For 6 crystals that contain germanium, the following table gives the minimum direct gaps. These values come from calculations with vdW-DF2, carried out in SIESTA 5.4.2. It should be kept in mind that the geometries come from a prior relaxation with rev-vdW-DF2. The mean atomic mass given in the table is not a result of the calculations but follows directly from the chemical formula.

| crystal | structure | mean atomic mass (u) | minimum direct gap (eV) |
|---|---|---|---|
| GeSb2Te4 | R3m | 118.08 | 0.2 |
| ScGe2SbTe5 | P3m1 | 105.55 | 0.4 |
| ScGeBiTe4 | R3m | 119.57 | 0.7 |
| GePb3O4 | Cm | 94.78 | 1.7 |
| GeSn3O4 | Cm | 61.59 | 1.9 |
| Mg3GeO4 | Cm | 26.19 | 2.6 |

Of all the crystals in the table, Mg3GeO4 has the largest minimum direct gap, at 2.6 eV, whereas GeSb2Te4 has the smallest minimum direct gap, at 0.2 eV. A general trend links the two properties, in that a higher mean atomic mass usually comes with a smaller minimum direct gap. Compare ScGeBiTe4 with GeSb2Te4: ScGeBiTe4 has the higher mean atomic mass, 119.57 u against 118.08 u, while its minimum direct gap of 0.7 eV is larger than the 0.2 eV of GeSb2Te4. The 3 crystals that contain tellurium have a mean minimum direct gap of 0.4 eV, compared with 2.1 eV for the remaining ones.